Using PBEsol in VASP, we calculated the elastic constant C13 and mean nearest-neighbour distance of 12 crystals of space group R3m, and the results are collected in the table below.

| crystal | C13 (GPa) | mean nearest-neighbour distance (Å) |
|---|---|---|
| ZrTiC | 72.14 | 2.1678 |
| ZnAlAsS | 39.89 | 2.3562 |
| Al4AsP3 | 44.47 | 2.3780 |
| Ga4InSbAs4 | 32.02 | 2.4881 |
| LiAuI2 | 16.54 | 2.7342 |
| Ga2Cd3O6 | 109.18 | 2.0671 |
| GaInN2 | 87.15 | 1.9922 |
| In4Sb2AsP | 29.29 | 2.6710 |
| Al3In2As2P3 | 39.78 | 2.4122 |
| NaAgBrCl | 27.65 | 2.7896 |
| GeS | 33.28 | 2.5573 |
| CaZnO2 | 70.06 | 2.0278 |

As a loose trend, the mean nearest-neighbour distance is smaller in those crystals whose elastic constant C13 is higher. The trend is not without exceptions. The elastic constant C13 of ZrTiC is higher than that of CaZnO2, 72.14 GPa compared with 70.06 GPa, but the mean nearest-neighbour distance of ZrTiC is larger: 2.1678 Å against 2.0278 Å. Of all the crystals here, NaAgBrCl has the largest mean nearest-neighbour distance, at 2.7896 Å, and GaInN2 the smallest mean nearest-neighbour distance, at 1.9922 Å.